### Calculated maximum gap near the Fermi level and maximum shift of a host atom for nitrogen vacancies

The maximum gap near the Fermi level and maximum shift of a host atom given here for 13 nitrogen vacancies are results of PBEsol calculations carried out with the unnamed code.

```
crystal     crystal structure                                                                defect  max. gap near the Fermi level (eV)  max. shift of a host atom (Å)
GaN               zinc blende                                           N vacancy, cell of 31 atoms                                 2.4                           0.04
GaIn3N4                   R3m                             N vacancy (site 1 of 4), cell of 31 atoms                                 0.7                           0.07
Al3GaIn2N6                 Cm                   N vacancy (next to 3 Al and 1 Ga), cell of 35 atoms                                 1.9                           0.10
Ge3N4                    P31c                             N vacancy (site 2 of 4), cell of 27 atoms                                 1.5                           0.10
Sc2GaIn2N5                 Cm                             N vacancy (site 2 of 5), cell of 29 atoms                                 1.3                           0.12
AlN                         –                                    N vacancy, sheet, cell of 31 atoms                                 2.7                           0.12
YSc2In2N5                C2/m              N vacancy (next to 3 In, 1 Sc and 2 Y), cell of 29 atoms                                 0.8                           0.14
Mg3ZnSi4N8                 P1                             N vacancy (site 2 of 8), cell of 31 atoms                                 1.7                           0.14
ScAl2GaN4                  Pm             N vacancy (next to 1 Al, 2 Ga and 1 Sc), cell of 31 atoms                                 1.4                           0.14
Y3Sc4GaN8                Pmmm                    N vacancy (next to 2 Sc and 4 Y), cell of 31 atoms                                 0.5                           0.16
GaInN2                  P-4m2  N vacancy, −0.5% biaxial strain in the (001) plane, cell of 31 atoms                                 1.4                           0.21
SiGe4SnN8                 I-4                   N vacancy (next to 2 Ge and 1 Si), cell of 27 atoms                                 0.9                           0.23
Si2N2O                 Cmc2_1                                           N vacancy, cell of 29 atoms                                 1.9                           0.28
```

The N vacancy in AlN has the largest maximum gap near the Fermi level of the table, 2.7 eV, and the N vacancy in Y3Sc4GaN8 the smallest, 0.5 eV. For these crystals, the maximum shift of a host atom shows no clear dependence on the maximum gap near the Fermi level.